Table of volume per atom and density for crystals that contain nitrogen

Calculations with PBE in Quantum ESPRESSO 7.5 give the volume per atom and density of the 8 crystals that contain nitrogen shown in the table.

| crystal | volume per atom (Å³) | density (g/cm³) |
|---|---|---|
| K2Na2Pb2P3N (Fmm2) | 29.52 | 3.631 |
| Al2PN (Pmc2_1) | 15.01 | 2.736 |
| TaNb5N6 (Cm) | 10.72 | 9.419 |
| Sc2AlInN4 (P3m1) | 13.90 | 4.296 |
| Zr5TiN6 (P-3m1) | 11.71 | 6.948 |
| Sc3GaIn2N6 (C2/m) | 11.76 | 6.097 |
| In3NO3 (R-3m) | 14.13 | 6.824 |
| Zr2SnN4 (Imma) | 13.78 | 6.151 |

Crystals with a larger volume per atom generally have a lower density. In3NO3 departs from this: its volume per atom is larger than that of Sc3GaIn2N6 (14.13 Å³ against 11.76 Å³), yet its density is higher (6.824 g/cm³ against 6.097 g/cm³). Although the atoms of In3NO3 take up more room than those of Sc3GaIn2N6, their mean mass of 58.1 u, against 43.2 u, is high enough to make In3NO3 the denser crystal. The volume per atom ranges from 10.72 Å³ for TaNb5N6 to 29.52 Å³ for K2Na2Pb2P3N.